# Table of c-axis thermal expansion coefficient at 300 K and density for crystals that contain barium

12 crystals that contain barium with their c-axis thermal expansion coefficient at 300 K and density, calculated with PBEsol in Quantum ESPRESSO.

```
crystal   structure  c-axis thermal expansion coefficient at 300 K (×10⁻⁶/K)  density (g/cm³)
BaAuSb     P6_3/mmc                                                    19.31              8.4
BaCu2Se2     I4/mmm                                                    14.55              6.8
BaHgO2         R-3m                                                     4.61              6.5
BaCd2As2      P-3m1                                                    18.72              6.3
Ba2Hg        I4/mmm                                                    15.66              6.2
BaO        P6_3/mmc                                                    18.08              5.2
BaICl        P4/nmm                                                    12.95              4.8
BaScGeH       P-6m2                                                    33.98              4.8
BaAlGeH        P3m1                                                    20.36              4.8
BaClF        P4/nmm                                                    13.78              4.7
BaLiAs        P-6m2                                                    18.59              4.6
BaSi2     CdI2 type                                                     6.72              4.4
```

Density shows no clear dependence on c-axis thermal expansion coefficient at 300 K among these crystals. C-axis thermal expansion coefficient at 300 K is largest for BaScGeH (33.98 ×10⁻⁶/K) and smallest for BaHgO2 (4.61 ×10⁻⁶/K).